## Crystals of space group P4/mmm, calculated elastic constant C33, Young's modulus and minimum optical phonon frequency

The table lists the elastic constant C33, Young's modulus and minimum optical phonon frequency of 16 crystals of space group P4/mmm. All values were calculated with HSE06 in the unnamed code.

| crystal | C33 (GPa) | Young's modulus (GPa) | min. optical phonon at Γ (cm⁻¹) |
|---|---|---|---|
| TaW2Mo3 | 513.84 | 360.4 | 95.07 |
| La2CuAg | 68.37 | 56.3 | 62.43 |
| Y3Zn2Cu | 100.00 | 86.5 | 75.02 |
| TaAlCu2 | 182.63 | 199.3 | 133.22 |
| InNi2Au | 193.14 | 169.7 | 99.67 |
| Al4GaCo5 | 373.03 | 352.3 | 105.21 |
| CdGeSe2 | 144.20 | 93.9 | -120.96 |
| Y3Zn2Au | 104.49 | 95.3 | 64.50 |
| TiAl5Cu | 172.54 | 121.0 | 147.62 |
| GaNi5P | 318.40 | 257.2 | 137.30 |
| Rh2WMo | 545.18 | 443.6 | 128.41 |
| ZrHf3N4 | 582.42 | 408.1 | 110.81 |
| Y3Zn2Ag | 97.85 | 88.3 | 75.10 |
| In2Rh | 225.11 | 126.2 | 81.87 |
| InSb2BrO4 | 89.11 | 105.1 | 52.96 |
| In2Co | 243.50 | 128.4 | 78.21 |

In most cases, where the elastic constant C33 is higher, the Young's modulus is higher. The trend fails for Y3Zn2Cu against InSb2BrO4. Elastic constant C33: 100.00 GPa and 89.11 GPa. Young's modulus: 86.5 GPa and 105.1 GPa. The Young's modulus of Y3Zn2Cu is lower despite the higher elastic constant C33.

Likewise, In2Rh does not follow the tendency when set against TaAlCu2. Its elastic constant C33 is 225.11 GPa, while TaAlCu2 has 182.63 GPa. So In2Rh has the higher elastic constant C33. Its Young's modulus of 126.2 GPa is still lower than the 199.3 GPa of TaAlCu2. One element changes down a group: Y3Zn2Cu 100.00 GPa, Y3Zn2Ag 97.85 GPa, Y3Zn2Au 104.49 GPa. The elastic constant C33 does not move in one direction throughout. The 3 crystals that contain yttrium have a mean elastic constant C33 of 100.78 GPa. The rest average 280.88 GPa. The elastic constant C33 is highest for ZrHf3N4 and lowest for La2CuAg. The two values are 582.42 GPa and 68.37 GPa. A negative frequency in this table stands for an imaginary frequency. An imaginary frequency means that the structure is not stable in this form.